Here are 18 crystals of space group Fmmm, each with its maximum atomic spin moment, volume per atom and formation energy as calculated with PBE in VASP.

```
crystal	max. spin moment of an atom (μB)	volume per atom (Å³)	formation energy (eV/atom)
Sr5Ni4Rh10B10	0.0	13.5	-0.44
Ca2Co5C4	0.4	10.8	0.00
La2Ni2Rh3C4	0.0	13.2	0.09
V5Ga2Sn	0.0	14.9	-0.12
TiTaN2O	0.9	11.7	-1.23
Ba3Co8B6	0.0	12.6	-0.07
Sr5Co4Rh10Si10	0.0	16.7	-0.74
Sr3Co8C6	0.5	11.2	0.17
Sr3Mn8B6	2.5	13.2	-0.03
Sr2CoSi2Ge	0.8	23.2	-0.42
VCuAu2	2.4	15.9	0.06
VPt2Si2Ge	2.2	17.2	-0.20
Sr5Mn14B6C4	2.1	12.4	0.07
La3Ni8Si6	0.0	15.4	-0.68
Cr2CdBi	3.4	20.5	0.46
Co2Rh2Pb5	0.0	20.7	0.13
FePd2Pt	3.2	14.7	-0.13
Y3Ni8B6	0.0	11.2	-0.46
```

Sr2CoSi2Ge has the largest volume per atom in the table, at 23.2 Å³. Ca2Co5C4 has the smallest volume per atom, at 10.8 Å³. Knowing the volume per atom of a crystal in this table says little about its maximum atomic spin moment.